### Crystals of space group R3m: formation energies

For 14 crystals of space group R3m, the table gives formation energies as calculated with PBEsol in Quantum ESPRESSO. The mean atomic mass is not a calculated result but follows from the formula.

```
crystal      mean atomic mass (u)  formation energy (eV/atom)
GaSb3As3P                   86.34                        0.10
Mg2Cd4HgSe7                 89.40                       −0.69
CoPt2IrSi8                  72.17                       −0.54
InBBi2                     135.90                        0.56
Al2SbP                      51.67                       −0.27
SnBiSbSe4                  109.33                       −0.15
FeAsO3                      35.75                       −1.13
HgPbSeS                    129.71                       −0.29
YSc3AlN5                    32.08                       −1.82
ZnCdAsI                     94.90                       −0.23
Hg2SeS                     128.05                       −0.18
Al3Ga5As4P4                 53.32                       −0.41
Al4Ga3As2N5                 38.36                       −0.81
AlHgAsSe                    95.37                       −0.34
```

As a rule, where the formation energy is higher, the mean atomic mass is higher too. One exception is GaSb3As3P. Its formation energy is higher than that of HgPbSeS, 0.10 eV/atom against −0.29 eV/atom, but its mean atomic mass is lower, 86.34 u against 129.71 u. The formation energy is highest for InBBi2 and lowest for YSc3AlN5, at 0.56 eV/atom and −1.82 eV/atom.